The table below gives the band gap, effective hole mass and effective electron mass of 7 crystals of space group P-3m1, calculated with PBE in FLEUR. The structures used here come from an earlier relaxation with PBEsol. Unlike the other columns, the mean atomic mass is taken from the formula, not calculated.

| crystal | band gap (eV) | mean atomic mass (u) | hole mass (mₑ) | electron mass (mₑ) |
|---|---|---|---|---|
| LiSbTe2 | 0.6 | 96.0 | 0.276 | 0.133 |
| CaMg2N2 | 2.2 | 23.3 | 0.476 | 0.222 |
| BaMg2As2 | 1.1 | 67.2 | 0.268 | 0.368 |
| LuGa2InO6 | 1.8 | 52.5 | 2.557 | 0.276 |
| CaCd2P2 | 1.0 | 65.4 | 0.187 | 0.120 |
| Mg3P2 | 1.2 | 27.0 | 0.306 | 0.338 |
| Li2CuI3 | 1.7 | 76.4 | 0.951 | 0.474 |

In most cases, a crystal whose effective hole mass is larger also has a larger band gap. Compare LiSbTe2 with BaMg2As2: the effective hole mass is 0.276 mₑ for LiSbTe2 and 0.268 mₑ for BaMg2As2, so LiSbTe2 has the larger effective hole mass. Its band gap, however, is smaller, 0.6 eV against 1.1 eV. The band gap is largest for CaMg2N2 and smallest for LiSbTe2, with values of 2.2 eV and 0.6 eV.